**Computed Debye temperature and elastic constant C12 for a set of crystals that contain titanium**

This table collects the Debye temperature and elastic constant C12 of 6 crystals that contain titanium. The values come from PET-OMAD-S calculations carried out in UPET.

| crystal | elastic Debye temperature (K) | C12 (GPa) |
|---|---|---|
| Ti2O3 (R-3c) | 522.99 | 189.2 |
| TiAlW2 (P4/mmm) | 298.12 | 187.2 |
| TiW4 (I4/m) | 315.11 | 185.6 |
| ZrHfTi2Nb2N6 (P3m1) | 615.65 | 150.5 |
| Zr2Ti4NbN7 (R-3m) | 714.24 | 136.4 |
| TiWSi2C4 (P3m1) | 524.05 | 129.7 |

A higher elastic constant C12 generally goes with a lower Debye temperature. Compare Ti2O3 and TiAlW2. The elastic constant C12 is higher for Ti2O3 (189.2 GPa) than for TiAlW2 (187.2 GPa), while the Debye temperature is higher for Ti2O3 (522.99 K) than for TiAlW2 (298.12 K). Ti2O3 and TiAlW2 have nearly the same elastic constant C12, 189.2 GPa and 187.2 GPa, but clearly different Debye temperatures, 522.99 K and 298.12 K.